Point defects in crystals that contain gallium: outward shift of the neighbours and maximum shift of a host atom

Using VASP with PBEsol, we computed the outward shift of the neighbours and maximum shift of a host atom of 12 point defects in crystals that contain gallium. The table gives the values.

| crystal | crystal structure | defect | mean outward shift of neighbours (Å) | max. shift of a host atom (Å) |
|---|---|---|---|---|
| MgSc2Ga2 | P4/mbm | Mg-on-Sc antisite, cell of 30 atoms | 0.02 | 0.0 |
| AlGa7Au4 | Amm2 | Ga-on-Au antisite (next to 8 Ga), cell of 24 atoms | 0.03 | 0.0 |
| Ga4As3P | P-43m | Ga-on-P antisite, cell of 32 atoms | 0.05 | 0.1 |
| Ga2AsP | R3m | Ga-on-As antisite, cell of 28 atoms | −0.02 | 0.1 |
| GaIn4As2P3 | R3m | Ga-on-P antisite (site 2 of 3), cell of 30 atoms | 0.05 | 0.1 |
| LaGa2 | Cmmm | Ga vacancy, −2.4% biaxial strain in the (11-20) plane, cell of 23 atoms | −0.06 | 0.1 |
| AlGa | C2/m | Ga vacancy, cell of 35 atoms | −0.08 | 0.2 |
| Al2GaN3 | P-3m1 | Al-on-N antisite (next to 6 Al), cell of 24 atoms | 0.17 | 0.2 |
| GaInP2 | P3m1 | In-on-P antisite (next to 3 Ga and 1 In), cell of 36 atoms | 0.18 | 0.2 |
| Al2GaB3N6 | Cm | B vacancy (site 3 of 3), cell of 35 atoms | 0.43 | 0.7 |
| GaIn3S6 | R3 | S vacancy (site 1 of 2), cell of 29 atoms | −0.13 | 0.8 |
| Ga2InSb2As | P3m1 | Sb vacancy (next to 4 Ga), cell of 23 atoms | −0.19 | 0.8 |

The outward shift of the neighbours ranged from −0.19 Å for the Sb vacancy in Ga2InSb2As to 0.43 Å for the B vacancy in Al2GaB3N6. The maximum shift of a host atom did not follow the outward shift of the neighbours in any clear way here. Averaged over the 4 crystals that contain aluminium, the outward shift of the neighbours was 0.14 Å. For the remaining crystals the mean was −0.01 Å.